## Effective hole mass, maximum zone-centre phonon frequency without LO shift and density in crystals of space group I-4m2 that contain sulfur

The table below lists the effective hole mass, maximum zone-centre phonon frequency without LO shift and density of 7 crystals of space group I-4m2 that contain sulfur, all calculated with PBEsol in the unnamed plane-wave code.

```
crystal     hole mass (mₑ)  max. phonon at Γ, no LO shift (cm⁻¹)  density (g/cm³)
ZrHfSi2S8             0.96                                 576.3              3.9
HfTiSi2S8             0.96                                 597.8              3.8
Mg2Zn2CdS5            0.55                                 389.4              3.5
Al2CuAsS2             0.45                                 446.7              3.6
MgZn4S5               0.44                                 404.8              3.7
Cd5S4O                0.24                                 359.5              5.2
Zn3Hg2SeS4            0.15                                 307.8              6.1
```

As a rule, though not without exceptions, the crystals whose maximum zone-centre phonon frequency without LO shift is higher are also those whose effective hole mass is larger. A case that does not fit is that of Al2CuAsS2 and Mg2Zn2CdS5. The maximum zone-centre phonon frequency without LO shift is 446.7 cm⁻¹ for Al2CuAsS2 and 389.4 cm⁻¹ for Mg2Zn2CdS5, and the effective hole mass is 0.45 mₑ and 0.55 mₑ, so the crystal with the higher maximum zone-centre phonon frequency without LO shift here has the smaller effective hole mass. If the table is divided into the 3 crystals that contain zinc and the others, the mean effective hole mass of the two groups is 0.38 mₑ and 0.65 mₑ respectively. Calculations of this kind do not show whether all of these crystals can be made, and some of them exist only on paper.